Calculated defect formation energy and density of states near the Fermi level of point defects in crystals that contain gallium

Here 11 point defects in crystals that contain gallium are compared by their defect formation energy and density of states near the Fermi level, each value calculated with PBE as implemented in GPAW.

| crystal | crystal structure | defect | defect formation energy (eV) | DOS within 0.4 eV of the Fermi level (states/eV per atom) |
|---|---|---|---|---|
| Ga3Ge2 | R-3m | Ge-on-Ga antisite (next to 9 Ga and 3 Ge), cell of 35 atoms | −0.03 | 0.44 |
| GaIn2Te3 | Immm | Te vacancy (site 1 of 2), cell of 29 atoms | 1.39 | 0.45 |
| YGa2 | P6/mmm | Ga vacancy, cell of 23 atoms | 1.48 | 0.55 |
| LiYGa4 | P-6m2 | Y vacancy, cell of 35 atoms | 2.56 | 0.22 |
| Y2Ga8Co | P4/mmm | Ga vacancy (site 2 of 3), cell of 32 atoms | 0.89 | 0.34 |
| CaGa2 | P6_3/mmc | Ga vacancy, cell of 23 atoms | 1.57 | 0.31 |
| GaInBiAs | Pmm2 | In-on-Bi antisite, +2.4% biaxial strain in the (100) plane, cell of 32 atoms | 0.22 | 0.20 |
| Zr4AlGaC2 | P-6m2 | Ga vacancy, cell of 31 atoms | 2.48 | 0.46 |
| GaIn2SbAs2 | P-3m1 | As vacancy, −0.8% biaxial strain in the (0001) plane, cell of 23 atoms | 0.23 | 0.42 |
| GaAl3As4 | P2/m | Al-on-Ga antisite, cell of 32 atoms | −0.55 | 0.31 |
| GaBi | zinc blende | Bi-on-Ga antisite, cell of 32 atoms | 0.97 | 0.19 |

Within this table, density of states near the Fermi level and defect formation energy show no clear relation. The defect formation energy ranges from −0.55 eV for the Al-on-Ga antisite in GaAl3As4 up to 2.56 eV for the Y vacancy in LiYGa4.